## Surface energy and mean nearest-neighbour distance of films with (11-20) faces, a worked exercise

The table below lists the surface energy and mean nearest-neighbour distance of 14 films with (11-20) faces, all calculated with PET-OMAD-S in UPET.

| crystal | crystal structure | film | surface energy (J/m²) | mean nearest-neighbour distance (Å) |
|---|---|---|---|---|
| InCuSeS(11-20) | P3m1 | 6.0 Å | 0.3 | 2.3560 |
| SnPbSeS(11-20) | R3m | 8.4 Å | 0.3 | 2.6966 |
| CaGaAgSb2(11-20) | P3m1 | 4.5 Å | 0.4 | 2.7283 |
| AlGaO3(11-20) | R3c | 4.9 Å | 1.7 | 1.8364 |
| Al2GaIn2As5(11-20) | R3m | 4.2 Å | 0.5 | 2.4684 |
| CaMgTe2(11-20) | P3m1 | 7.1 Å | 0.3 | 2.8033 |
| CsLuS2(11-20) | P6_3/mmc | 7.9 Å | 0.4 | 2.7499 |
| AlGaInAs3(11-20) | P3m1 | 8.2 Å | 0.6 | 2.4732 |
| Ta2CN(11-20) | P3m1 | 8.1 Å | 1.9 | 2.0087 |
| VMoN2(11-20) | P-6m2 | 7.0 Å | 2.8 | 2.0064 |
| NiS(11-20) | NiAs type | 5.1 Å | 0.5 | 2.2027 |
| ZnSnTeSe(11-20) | R3m | 10.2 Å | 0.3 | 2.5491 |
| AlInSbAs(11-20) | P3m1 | 13.0 Å | 0.5 | 2.5444 |
| Si3GeSnC3(11-20) | P3m1 | 6.7 Å | 1.1 | 1.9348 |

Looking down the mean nearest-neighbour distance column, the values run from 1.8364 Å for AlGaO3(11-20) up to 2.8033 Å for CaMgTe2(11-20). Crystals with a higher surface energy tend, on the whole, to have a smaller mean nearest-neighbour distance.

Compare CaGaAgSb2(11-20) with InCuSeS(11-20): CaGaAgSb2(11-20) has the higher surface energy, 0.4 J/m² as against 0.3 J/m², and yet its mean nearest-neighbour distance (2.7283 Å) is larger than that of InCuSeS(11-20) (2.3560 Å). Likewise, CsLuS2(11-20) has a higher surface energy than ZnSnTeSe(11-20) (0.4 J/m² and 0.3 J/m² respectively), while its mean nearest-neighbour distance is larger (2.7499 Å and 2.5491 Å).